The following table gives ionisation energy, electron affinity and minimum direct gap for 7 single layers, as calculated by SIESTA 5.4.2 at the LDA level. Before the property calculations, each structure was relaxed with PBE.

```
crystal   ionisation energy (eV)  electron affinity (eV)  minimum direct gap (eV)
ZnSn2O3                     4.87                   2.842                      2.2
MoSeS                       5.90                   4.387                      1.5
ZnGe2O3                     4.85                   2.800                      2.2
WMoS4                       6.12                   4.451                      1.7
ZnPb2O3                     4.25                   2.160                      2.1
Hg6Si2O7                    4.98                   2.874                      2.4
WSeS                        5.72                   4.083                      1.6
```

The largest value of ionisation energy belongs to WMoS4 (6.12 eV), the smallest to ZnPb2O3 (4.25 eV). Sorted by ionisation energy, the crystals appear in exactly the same order as sorted by electron affinity. For the 3 entries that contain sulfur, the mean ionisation energy is 5.91 eV. It is 4.74 eV for all other entries.